Listed here are the lattice parameter b and minimum optical phonon frequency of 14 crystals of space group Immm that contain carbon. Each value was computed with MACE-MPA-0 in MACE.

| crystal | b (Å) | min. optical phonon at Γ (cm⁻¹) |
|---|---|---|
| Si2SnCO8 | 6.090 | −541 |
| Ta3Mo2C5 | 4.442 | −91 |
| Ta2CrC3 | 4.371 | −73 |
| Zr2Nb3CN4 | 4.511 | −64 |
| Ta2Nb3C5 | 4.492 | 94 |
| ZrNb2CN2 | 4.555 | 101 |
| Ta2NbC3 | 4.484 | 102 |
| HfTa2C3 | 4.517 | 110 |
| TaNb2C3 | 4.495 | 118 |
| Hf3Ti2C5 | 4.557 | 126 |
| Ti5C2N3 | 4.271 | 151 |
| HfTi2CN2 | 4.386 | 156 |
| Ti3CN2 | 4.254 | 197 |
| LiC | 4.717 | 260 |

The minimum optical phonon frequency ranges from −541 cm⁻¹ for Si2SnCO8 to 260 cm⁻¹ for LiC. The lattice parameter b and the minimum optical phonon frequency show no clear relation here. The table lists imaginary frequencies as negative numbers. Where one appears, the structure is not stable in this form. Whether every crystal here can be made is not shown by such calculations. Some exist only on paper.